### Results for crystals of two elements: density of states near the Fermi level, density, mean nearest-neighbour distance and maximum atomic spin moment

For each of 10 crystals of two elements, the table gives density of states near the Fermi level, density, mean nearest-neighbour distance and maximum atomic spin moment. Values are results of RPBE calculations carried out with SIESTA.

```
crystal               DOS within 0.2 eV of the Fermi level (states/eV per atom)  density (g/cm³)  mean nearest-neighbour distance (Å)  max. spin moment of an atom (μB)
CrAu4 (I4/m)                                                              0.424           15.251                                2.937                               4.0
VO2 (P4_2/mnm)                                                            0.533            4.506                                1.935                               1.1
CoAg (WC type)                                                            0.979            9.036                                2.755                               1.9
LaNi5 (P6/mmm)                                                            0.989            8.170                                2.547                               0.4
Ta2Co (antifluorite)                                                      1.120           13.130                                2.586                               0.6
Co3Cu (Cmmm)                                                              1.203            8.675                                2.525                               1.7
Co3Ir (Cmmm)                                                              1.306           12.452                                2.583                               1.9
Co3Ru (Cmmm)                                                              1.409            9.520                                2.557                               1.9
LaCo5 (P6/mmm)                                                            1.645            8.064                                2.555                               1.5
CoPt (CsCl type)                                                          1.682           14.900                                2.639                               2.0
```

In general, the maximum atomic spin moment is larger where the mean nearest-neighbour distance is larger. The relation is a tendency, not a rule. A counterexample is Ta2Co against Co3Cu: its mean nearest-neighbour distance is larger (2.586 Å against 2.525 Å), but its maximum atomic spin moment of 0.6 μB is smaller than the 1.7 μB of Co3Cu. A further exception is LaNi5. Its mean nearest-neighbour distance is larger than that of VO2 (2.547 Å against 1.935 Å), yet its maximum atomic spin moment is smaller (0.4 μB against 1.1 μB). CrAu4 has the largest maximum atomic spin moment in this set (4.0 μB). The smallest value is that of LaNi5 (0.4 μB).